Calculated degree of spin polarisation near the Fermi level and maximum atomic spin moment of crystals of space group I4/mmm

This table gives the degree of spin polarisation near the Fermi level and maximum atomic spin moment of 8 crystals of space group I4/mmm. The figures were calculated, using PBEsol within SIESTA. Before these calculations, the structures were relaxed using r2SCAN, which is not the method used for the values here.

```
crystal        degree of spin polarisation (%)  max. spin moment of an atom (μB)
Ga2NiO4                                   2.42                             0.411
In2NiO4                                  34.50                             0.489
Sc2NiO4                                  36.05                             0.510
Y2NiO4                                   24.39                             0.680
La2NiO4                                  16.30                             0.706
MnCo5Pt2                                 48.43                             3.096
Ba2Fe2Se2Br2O                            77.50                             3.506
In2FeF4                                  95.42                             3.674
```

As a general trend, a crystal with a higher degree of spin polarisation near the Fermi level tends to have a larger maximum atomic spin moment too. One case running against this is In2NiO4, whose degree of spin polarisation near the Fermi level (34.50 %) exceeds that of La2NiO4 (16.30 %) while its maximum atomic spin moment (0.489 μB) is smaller than that of La2NiO4 (0.706 μB).